The table lists the volume per atom and density of 11 crystals of space group Immm, calculated with PBE in VASP. Mean atomic masses are taken from the formula and were not calculated.

```
crystal,volume per atom (Å³),density (g/cm³),mean atomic mass (u)
ScInS3,35.90,2.37,51.19
RbBr,43.04,3.19,82.69
Sc3As,21.44,4.06,52.45
In3Sb,28.25,6.85,116.55
SnO2,11.38,7.33,50.24
HfTi2Ge3,18.40,7.40,82.02
Au2S2O,15.73,10.01,94.81
Ag,17.89,10.01,107.87
TiTa2,18.09,12.54,136.59
W2I,18.53,14.77,164.86
TaN,10.81,14.97,97.48
```

The largest volume per atom belongs to RbBr, the smallest to TaN. Where the density is higher, the volume per atom is mostly smaller. W2I runs against this: its density is higher than that of SnO2 (14.77 g/cm³ against 7.33 g/cm³), but its volume per atom is larger (18.53 Å³ against 11.38 Å³). Despite a larger volume per atom, W2I has the higher density. Its atoms weigh 164.86 u on average against 50.24 u for SnO2, and since density is mean atomic mass over volume per atom, the heavier atoms explain the result.